Calculated values: volume per atom and density of crystals of two elements

Calculations with CHGNet 0.3.0 in the chgnet package supplied the volume per atom and density of the 10 crystals of two elements shown in the table. The mean atomic mass is not a calculated result but follows directly from the chemical formula.

```
crystal	structure	volume per atom (Å³)	density (g/cm³)	mean atomic mass (u)
TiO2	Pbca	11.05	4.0	27
NbO2	I4_1/amd	12.70	5.4	42
NiPt	R-3m	13.49	15.6	127
VPd3	I4/mmm	14.80	10.4	93
SiO2	Fd-3m	17.30	1.9	20
LaIr5	P6/mmm	18.16	16.8	183
CrSb2	I4/mcm	19.97	8.2	99
LiSi	Immm	20.11	1.4	18
CrSb2	Pnn2	22.73	7.2	99
AsTe	rock salt	26.04	6.5	101
```

Across the table, the mean atomic mass and the volume per atom vary without a recognizable connection. The 3 crystals that contain oxygen have a mean volume per atom of 13.68 Å³. For the others, the mean is 19.33 Å³.